For 8 point defects in crystals that contain oxygen, the distance to the site's neighbours, change in volume per atom and gap between filled and empty levels were computed at the PBEsol level in the unnamed plane-wave code and are listed here.

\begin{tabular}{lrrrrr}
\hline
crystal & crystal structure & defect & mean distance to neighbours (Å) & change in volume (\%) & gap between filled and empty levels (eV) \\
\hline
MgBi2O6 & P4\_2/mnm & As-doped, cell of 36 atoms & 1.89 & -3.176 & 0.0 \\
GeO2 & P4\_12\_12 & Ni-doped, cell of 24 atoms & 1.79 & 0.235 & 0.4 \\
Ba2ZrSnO6 & Fm-3m & Sb-doped, cell of 40 atoms & 2.11 & 1.079 & 0.0 \\
CdSnO3 & Pnma & 8.33\% Se & 2.52 & 7.631 & 0.1 \\
BiVO4 & I4\_1/a & 3.12\% S & 2.30 & 2.731 & 1.6 \\
ZnCdO2 & Pmn2\_1 & 12.5\% In & 2.09 & 0.070 & 0.0 \\
Ba2LaRuO6 & P-1 & F-doped, cell of 40 atoms & 2.12 & 0.372 & 0.0 \\
ZnO & wurtzite & 5.56\% Te & 2.34 & 3.363 & 0.0 \\
\hline
\end{tabular}

Of the crystals in the table, CdSnO3 with 8.33% Se had the largest change in volume per atom (7.631 %) and As-doped MgBi2O6 the smallest change in volume per atom (-3.176 %). Crystals with a larger change in volume per atom mostly had a larger distance to the site's neighbours as well, though not in every case. Ni-doped GeO2 and As-doped MgBi2O6 went against the tendency. The change in volume per atom was larger for Ni-doped GeO2 (0.235 %) than for As-doped MgBi2O6 (-3.176 %), while the distance to the site's neighbours of Ni-doped GeO2 (1.79 Å) was smaller than that of As-doped MgBi2O6 (1.89 Å).